Calculations with HSE06 in the unnamed code gave the minimum direct gaps shown here. The table contains 6 crystals with the spinel structure. These calculations start from structures relaxed with PBEsol. No calculation was needed for the mean atomic mass. The formula determines it.

| crystal | minimum direct gap (eV) | mean atomic mass (u) |
|---|---|---|
| MgRh2O4 | 3.203 | 42.0 |
| MnAl2O4 | 4.577 | 24.7 |
| MnGa2O4 | 3.129 | 36.9 |
| Al2CoO4 | 5.161 | 25.3 |
| Mg2TiO4 | 6.340 | 22.9 |
| MnIn2O4 | 2.206 | 49.8 |

The mean atomic mass and the minimum direct gap tend to move in opposite directions. Where the mean atomic mass is higher, the minimum direct gap is mostly smaller. MgRh2O4 and MnGa2O4 form an exception. The mean atomic mass of MgRh2O4 is 42.0 u, against 36.9 u for MnGa2O4. The minimum direct gap of MgRh2O4 is 3.203 eV, which is larger than the 3.129 eV of MnGa2O4.